This table contains electron affinity, ionisation energy and surface energy of 12 films with (11-20) faces that contain bismuth, computed at the PBEsol level with VASP.

```
crystal            crystal structure    film  electron affinity (eV)  ionisation energy (eV)  surface energy (J/m²)
MgTiNi2Bi2(11-20)                R3m   4.3 Å                   3.899                    4.17                  1.106
Y2CoAgBi2(11-20)                 R3m   9.3 Å                   3.580                    3.69                  1.067
AlBiO3(11-20)                    R3c   5.4 Å                   2.095                    4.39                  0.772
NaBiSeS(11-20)                   R3m   6.1 Å                   3.961                    4.67                  0.640
CaMg2Bi2(11-20)                P-3m1   4.7 Å                   3.308                    4.54                  0.541
Bi4Te3(11-20)                   R-3m   9.0 Å                   4.047                    4.18                  0.466
BiSb(11-20)                      R3m  11.1 Å                   4.333                    4.40                  0.455
Ga2InBiSb2(11-20)               P3m1   8.9 Å                   3.985                    4.41                  0.436
In2BiP(11-20)                    R3m   6.6 Å                   4.468                    4.59                  0.396
AlGaBi2(11-20)                  P3m1   6.7 Å                   4.412                    4.51                  0.392
AgBiS2(11-20)                   R-3m   4.0 Å                   3.457                    4.74                  0.326
NaBiTe2(11-20)                   R3m   5.2 Å                   4.247                    5.27                  0.198
```

- Where the surface energy is higher, the ionisation energy is usually lower.
- Not all crystals follow this pattern. For NaBiSeS(11-20), the surface energy is 0.640 J/m² and thus higher than the 0.436 J/m² of Ga2InBiSb2(11-20), while the ionisation energy of NaBiSeS(11-20) (4.67 eV) is higher than that of Ga2InBiSb2(11-20) (4.41 eV).
- The surface energy is highest for MgTiNi2Bi2(11-20) and lowest for NaBiTe2(11-20), with values of 1.106 J/m² and 0.198 J/m² respectively.